For 8 crystals of four elements, I ran PET-OMat-S calculations in UPET and collected the maximum zone-centre phonon frequency without LO shift and bulk modulus in the table below.

| crystal | structure | max. phonon at Γ, no LO shift (cm⁻¹) | bulk modulus (GPa) |
|---|---|---|---|
| TiTaNb2C4 | P2/m | 691 | 284 |
| Fe2Co2BC | Pm | 694 | 216 |
| Al3AgPtRh | P4mm | 332 | 138 |
| Hf2MnAl2Mo | Amm2 | 445 | 138 |
| Al2Sb6PN7 | Cm | 699 | 65 |
| MnZnCdSe3 | Imm2 | 214 | 49 |
| Ca2SnPI3 | P4/mmm | 186 | 32 |
| Cs2BaZrS4 | P-3m1 | 255 | 26 |

Of all entries, Al2Sb6PN7 has the highest maximum zone-centre phonon frequency without LO shift (699 cm⁻¹), while the maximum zone-centre phonon frequency without LO shift of Ca2SnPI3 is lowest (186 cm⁻¹). There is a tendency for the bulk modulus to be higher where the maximum zone-centre phonon frequency without LO shift is higher.

Al2Sb6PN7 and TiTaNb2C4 go against this: the maximum zone-centre phonon frequency without LO shift of Al2Sb6PN7 is higher (699 cm⁻¹ against 691 cm⁻¹), yet its bulk modulus is lower (65 GPa against 284 GPa). Compare Fe2Co2BC and Al2Sb6PN7: almost equal in maximum zone-centre phonon frequency without LO shift (694 cm⁻¹ vs. 699 cm⁻¹), yet the bulk modulus differs clearly (216 GPa vs. 65 GPa).